Calculated volume per atom, formation energy and band gap are given here for 11 crystals of space group R-3. The method is r2SCAN+D3(BJ), and the program is VASP. Unlike the other columns, the mean atomic mass follows directly from the formula.

| crystal | volume per atom (Å³) | formation energy (eV/atom) | mean atomic mass (u) | band gap (eV) |
|---|---|---|---|---|
| Al2O3 | 8.8 | -3.33 | 20 | 7.0 |
| ScCl3 | 25.5 | -2.48 | 38 | 4.1 |
| MgGeO3 | 9.6 | -2.45 | 29 | 4.9 |
| AlCl3 | 21.9 | -1.83 | 33 | 6.1 |
| SbI3 | 41.6 | -0.65 | 126 | 2.3 |
| SiSbS3 | 23.2 | -0.50 | 49 | 1.1 |
| VSn2Se6 | 24.2 | -0.49 | 85 | 0.0 |
| Ni2PtSe6 | 18.8 | -0.37 | 87 | 0.0 |
| CrGeTe3 | 28.1 | -0.32 | 101 | 0.5 |
| InGeTe3 | 31.8 | -0.27 | 114 | 0.9 |
| SiSbTe3 | 32.3 | -0.13 | 107 | 0.7 |

- The volume per atom and the mean atomic mass tend to rise together in this table.
- Compare ScCl3 with Ni2PtSe6. The volume per atom of ScCl3 is larger: 25.5 Å³ against 18.8 Å³. The mean atomic mass of ScCl3 is lower: 38 u against 87 u.
- In the table, 3 crystals contain antimony. Their mean volume per atom is 32.4 Å³, against 21.1 Å³ for the rest.
- The volume per atom ranges from 8.8 Å³ for Al2O3 to 41.6 Å³ for SbI3.